## Minimum direct gap and effective hole mass calculated for crystals of four elements

The following table reports calculated minimum direct gap and effective hole mass for 8 crystals of four elements, obtained with TM in VASP. All calculations were performed on structures that had previously been relaxed with HSE06. The calculations leave open whether all of the crystals considered can be made, as some of them exist only on paper.

```
crystal             minimum direct gap (eV)  hole mass (mₑ)
B8SbAsP6 (Amm2)                       1.091            0.28
ZnAlSbTe (R3m)                        1.369            0.21
Al4GaAsP4 (Cm)                        1.852            0.36
Mg2ZnCdSe4 (I-42m)                    1.877            0.39
AlGaTeS2 (Pmm2)                       2.580            2.02
GaBiTeO6 (P312)                       2.760            0.60
SrAlGaS4 (P4/nbm)                     3.175            0.93
ScZrTaO6 (P4_2nm)                     3.560            2.05
```

A larger effective hole mass is, for most of the crystals, accompanied by a larger minimum direct gap. Comparing B8SbAsP6 and ZnAlSbTe shows a deviation from this behaviour, since B8SbAsP6 combines a larger effective hole mass (0.28 mₑ against 0.21 mₑ) with a minimum direct gap that is smaller (1.091 eV against 1.369 eV). The effective hole mass ranges from 0.21 mₑ for ZnAlSbTe to 2.05 mₑ for ScZrTaO6.